This log entry collects the density and minimum direct gap of 7 crystals of space group I-4m2 that contain oxygen, calculated at the PBE level in ABINIT.

```
crystal	density (g/cm³)	minimum direct gap (eV)
VAlO4	3.8	0.77
YVSi2O8	4.1	0.85
VInSi2O8	4.6	1.13
VGaSi2O8	4.4	1.43
HfTiO4	6.2	2.48
TaAlO4	6.4	2.63
ScTaO4	6.0	3.10
```

The highest density in the table belongs to TaAlO4 (6.4 g/cm³), the lowest density to VAlO4 (3.8 g/cm³). As a rule, though with exceptions, the minimum direct gap is larger in crystals whose density is higher. Not every pair follows the tendency. The density of VInSi2O8 is higher than that of VGaSi2O8 (4.6 g/cm³ versus 4.4 g/cm³), while its minimum direct gap of 1.13 eV is smaller than the 1.43 eV of VGaSi2O8. The 4 crystals that contain vanadium have a mean density of 4.2 g/cm³, against 6.2 g/cm³ for the rest.